Below are volume per atom and formation energy of 10 crystals of space group R-3m, calculated with PET-MAD-S 1.6 using UPET.

| crystal | volume per atom (Å³) | formation energy (eV/atom) |
|---|---|---|
| Sn5Te3Se2 | 30.430 | -0.3282 |
| K4TaInCl12 | 28.880 | -1.8788 |
| Ag4Te3 | 24.912 | -0.0166 |
| Ge2TeSe | 24.536 | -0.0624 |
| AgAu | 17.578 | -0.0434 |
| NbAl | 16.991 | -0.1872 |
| CuAu4 | 16.701 | 0.0032 |
| ZrHfC2 | 12.835 | -1.0890 |
| Nb3N2 | 12.568 | -1.0092 |
| ZrNbC2 | 12.044 | -0.8878 |

CuAu4 has the highest formation energy (0.0032 eV/atom), K4TaInCl12 the lowest (-1.8788 eV/atom). Here the volume per atom and the formation energy look unrelated. Split the table: the 3 crystals that contain tellurium average -0.1357 eV/atom in formation energy, the others -0.7275 eV/atom.